# Results for crystals that contain hafnium: mean nearest-neighbour distance, density and density of states near the Fermi level

Listed in the table are the mean nearest-neighbour distance, density and density of states near the Fermi level of 9 crystals that contain hafnium, computed with r2SCAN using the VASP 6.6.1 code. It should be kept in mind that these calculations cannot show whether each crystal can be made. Some exist only on paper.

```
crystal      structure  mean nearest-neighbour distance (Å)  density (g/cm³)  DOS within 0.2 eV of the Fermi level (states/eV per atom)
Hf6CO             P312                                 2.24            12.99                                                      0.315
Hf3Cu       Cu3Au type                                 3.00            12.99                                                      1.332
Hf4C3O            R-3m                                 2.26            12.91                                                      0.269
Hf2Mo           I4/mmm                                 2.84            12.71                                                      1.252
Hf2TiNbN4        I-4m2                                 2.19            10.56                                                      0.410
Hf2Ti2NbC5         R3m                                 2.23             8.87                                                      0.215
HfTiNbC3          I4mm                                 2.19             8.68                                                      0.238
HfVO4           P4/mmm                                 2.10             8.32                                                      0.135
ZrHfNb2Si4        Pmm2                                 2.63             6.95                                                      0.399
```

Crystals with a higher density of states near the Fermi level tend to have a larger mean nearest-neighbour distance as well, although the trend is not strict. Not every pair follows this pattern. Compare Hf2TiNbN4 and Hf4C3O: Hf2TiNbN4 has the higher density of states near the Fermi level, 0.410 states/eV per atom to 0.269 states/eV per atom, and still its mean nearest-neighbour distance, 2.19 Å, is smaller than the 2.26 Å of Hf4C3O. The mean nearest-neighbour distance is largest for Hf3Cu (3.00 Å) and smallest for HfVO4 (2.10 Å).